For 6 elemental crystals we give the density of states near the Fermi level, transverse speed of sound and Fermi velocity. All values were computed with MS2 using VASP 6.6.1.

| crystal | DOS within 0.2 eV of the Fermi level (states/eV per atom) | transverse speed of sound (km/s) | mean Fermi velocity (×10⁵ m/s) |
|---|---|---|---|
| Mo (bcc) | 0.6 | 3.61 | 8.14 |
| W (bcc) | 0.4 | 2.88 | 8.32 |
| Cu (fcc) | 0.3 | 2.74 | 11.08 |
| V (bcc) | 1.8 | 2.15 | 4.00 |
| Pt (fcc) | 1.7 | 1.67 | 4.41 |
| Au (fcc) | 0.3 | 1.13 | 13.52 |

Across this table, the transverse speed of sound gives no clear guide to the Fermi velocity. Crystals that have the bcc structure (3 of them) have an average transverse speed of sound of 2.88 km/s, and the others one of 1.85 km/s.